**Band gaps in a set of crystals of space group Imm2 that contain nitrogen**

The following table gives the band gaps for 7 crystals of space group Imm2 that contain nitrogen. The values are results of PBE calculations run in CP2K 2026.2. Structural relaxation had been performed separately, with PBEsol, before the values reported here were computed. The mean atomic mass in the table is not a calculated result but follows directly from the chemical formula.

```
crystal     band gap (eV)  mean atomic mass (u)
YScAlN3              0.52                 33.81
YScGaN3              0.94                 40.93
YScInN3              1.17                 48.45
AlIn2N3              0.60                 49.77
Hf2Ti2NbN5           0.00                 61.57
TaVN2                0.00                 64.98
Ta2CN                0.00                 96.98
```

The band gap and the mean atomic mass show a broad tendency to run in opposite directions. Crystals with a larger band gap mostly have a lower mean atomic mass. A counterexample is provided by YScInN3 and YScAlN3. The former has the larger band gap, 1.17 eV as opposed to 0.52 eV, but the higher mean atomic mass, 48.45 u as opposed to 33.81 u. The series YScAlN3 0.52 eV, YScGaN3 0.94 eV, YScInN3 1.17 eV replaces one element by successive members further down the same group. The band gap increases with every step. The 3 crystals that contain yttrium have a mean band gap of 0.88 eV, compared with 0.15 eV for the remaining ones.